## On the mean nearest-neighbour distance and minimum optical phonon frequency of crystals that contain vanadium

For 6 crystals that contain vanadium we list here the mean nearest-neighbour distance and minimum optical phonon frequency, which were obtained from calculations with r2SCAN+rVV10, carried out in the unnamed code.

```
crystal	structure	mean nearest-neighbour distance (Å)	min. optical phonon at Γ (cm⁻¹)
V2TeSe2S	P3m1	2.4858	16.3
VTe2	P6_3/mmc	2.7087	21.4
VSe2	P6_3/mmc	2.4916	23.1
VS2	P6_3/mmc	2.3557	31.2
V2O5	P2_1/m	1.6894	101.2
VSbC2	R3m	1.9961	103.2
```

Of the crystals listed, VSbC2 has the highest minimum optical phonon frequency, 103.2 cm⁻¹, and V2TeSe2S the lowest, at 16.3 cm⁻¹. The minimum optical phonon frequency broadly moves against the mean nearest-neighbour distance, so that crystals whose mean nearest-neighbour distance is larger tend to have a minimum optical phonon frequency that is lower. A departure from this tendency is seen for VTe2 and V2TeSe2S. Of the two, VTe2 has the larger mean nearest-neighbour distance, 2.7087 Å compared with 2.4858 Å, whereas its minimum optical phonon frequency, 21.4 cm⁻¹, is higher than the 16.3 cm⁻¹ of V2TeSe2S. Where a single element is replaced by the next one down its group, the minimum optical phonon frequency falls each time, as the series VS2 31.2 cm⁻¹, VSe2 23.1 cm⁻¹, VTe2 21.4 cm⁻¹ shows.